## Results for films that contain magnesium: ionisation energy, band gap and electron affinity

The table lists the ionisation energy, band gap and electron affinity of 14 films that contain magnesium. All values come from calculations with LAK in VASP 6.6.1. Before these calculations, a relaxation with PBEsol fixed the crystal structures.

```
crystal,crystal structure,film,ionisation energy (eV),band gap (eV),electron affinity (eV)
Mg3ZnSn2O6(100),–,"13 Å, Sn at the surface",5.138,2.08,3.053
MgZnGe3O8(100),–,"10 Å, Zn at the surface",7.129,3.89,3.244
Mg2ZnCdS4(11-20),R-3m,9.2 Å,5.357,1.39,3.971
MgGe3SnO8(100),–,"10 Å, Sn at the surface",6.349,4.00,2.349
NaMgAs(001),P4/nmm,14.2 Å,3.192,1.70,1.497
Mg2TeS(11-20),–,"9 Å, S at the surface",6.397,3.55,2.848
MgO(110),rock salt,7.4 Å,4.888,2.37,2.517
Mg3P2(11-20),P-3m1,6.2 Å,4.851,1.31,3.538
MgTe(10-10),wurtzite,7.9 Å,6.130,3.21,2.923
MgGeN2(11-20),P3m1,9.6 Å,5.092,1.39,3.705
MgSnN2(11-20),P3m1,6.8 Å,5.425,0.85,4.574
MgZn2CdTe4(010),Cm,11.0 Å,5.541,2.36,3.183
MgTiBi2O6(11-20),R-3,11.3 Å,5.902,2.40,3.503
Mg4ZnO5(100),–,"9 Å, Mg at the surface",4.499,0.34,4.160
```

The band gap and the electron affinity mostly run in opposite directions: a larger band gap usually comes with a smaller electron affinity. Against the trend, the electron affinity of MgZnGe3O8(100) is larger than that of NaMgAs(001), 3.244 eV against 1.497 eV, although its band gap is larger, 3.89 eV against 1.70 eV.